Point defects in crystals that contain tin, calculated maximum shift of a host atom and density of states near the Fermi level

The 6 point defects in crystals that contain tin in the table come with their maximum shift of a host atom and density of states near the Fermi level. These are PBE results from CP2K 2026.2.

| crystal | crystal structure | defect | max. shift of a host atom (Å) | DOS within 0.4 eV of the Fermi level (states/eV per atom) |
|---|---|---|---|---|
| Li4Mg2SnPb | R-3m | Li-on-Sn antisite, cell of 32 atoms | 0.05 | 0.28 |
| Si2Ge3Sn | P3m1 | Sn interstitial, cell of 25 atoms | 2.24 | 0.28 |
| Si4Ge6SnPb | Pm | Pb interstitial, cell of 25 atoms | 2.29 | 0.22 |
| Mg2Sn | antifluorite | Sn-on-Mg antisite, cell of 24 atoms | 0.06 | 0.18 |
| Ge2Sn | P3m1 | F interstitial, cell of 25 atoms | 0.04 | 0.15 |
| Si3Ge2Sn2C3 | P3m1 | Li interstitial, cell of 31 atoms | 0.11 | 0.13 |

Sorting by density of states near the Fermi level does not bring any clear order into the maximum shift of a host atom.